**Table of crystals that contain tellurium with density and formation energy**

Below are 7 crystals that contain tellurium with their density and formation energy. All values are calculated: HSE06, run in VASP.

<table>
<tr><th>crystal</th><th>structure</th><th>density (g/cm³)</th><th>formation energy (eV/atom)</th></tr>
<tr><td>Li2GeTe3</td><td>Imm2</td><td>4.31</td><td>-0.597</td></tr>
<tr><td>NbAg3Te3Se</td><td>Ima2</td><td>5.49</td><td>-0.414</td></tr>
<tr><td>CdCu2SiTe4</td><td>Aem2</td><td>5.69</td><td>-0.288</td></tr>
<tr><td>MgBeCd2Te4</td><td>P3m1</td><td>5.05</td><td>-0.597</td></tr>
<tr><td>AlInTe2</td><td>I4/mcm</td><td>5.33</td><td>-0.479</td></tr>
<tr><td>ZnHg3TeSe2S</td><td>Amm2</td><td>7.18</td><td>-0.349</td></tr>
<tr><td>Ag2HgSnTe3S</td><td>Cc</td><td>6.25</td><td>-0.246</td></tr>
</table>

- Where the formation energy is higher, the density is mostly higher as well.
- CdCu2SiTe4 and ZnHg3TeSe2S go against this. CdCu2SiTe4 has the higher formation energy (-0.288 eV/atom against -0.349 eV/atom), yet its density is lower: 5.69 g/cm³ against 7.18 g/cm³.
- The density ranges from 4.31 g/cm³ for Li2GeTe3 to 7.18 g/cm³ for ZnHg3TeSe2S.